# Table of defect formation energy and maximum shift of a host atom for zinc vacancies

Calculated values of defect formation energy and maximum shift of a host atom are given below for 9 zinc vacancies. All calculations were performed with MACE-MPA-0+D3(BJ) in MACE.

```
crystal   crystal structure                                      defect  defect formation energy (eV)  max. shift of a host atom (Å)
TiZn              CsCl type                Zn vacancy, cell of 31 atoms                         1.717                          0.119
MgZn2Te3               P3m1  Zn vacancy (site 1 of 2), cell of 23 atoms                         1.999                          0.220
ZnN6                     C2                Zn vacancy, cell of 27 atoms                         2.045                          0.605
MgZnSe2                P3m1  Zn vacancy (site 3 of 3), cell of 35 atoms                         3.309                          0.121
MgZnO2                 R-3m                Zn vacancy, cell of 27 atoms                         3.968                          0.123
MgZn2O3                  Cm  Zn vacancy (site 2 of 4), cell of 35 atoms                         4.367                          0.442
MgZnCdO3               P3m1                Zn vacancy, cell of 23 atoms                         4.395                          0.133
ZnCO3                  R-3c                Zn vacancy, cell of 39 atoms                         4.789                          0.164
MgZn4O5                 R3m  Zn vacancy (site 4 of 4), cell of 29 atoms                         5.121                          0.154
```

No clear relation between the defect formation energy and the maximum shift of a host atom is seen in this table. Values of maximum shift of a host atom of 0.442 Å for the Zn vacancy in MgZn2O3 and 0.133 Å for the Zn vacancy in MgZnCdO3 are found, despite nearly equal values of defect formation energy of 4.367 eV and 4.395 eV.

The defect energies refer to the pure elements as the source and sink of exchanged atoms. The defects are neutral.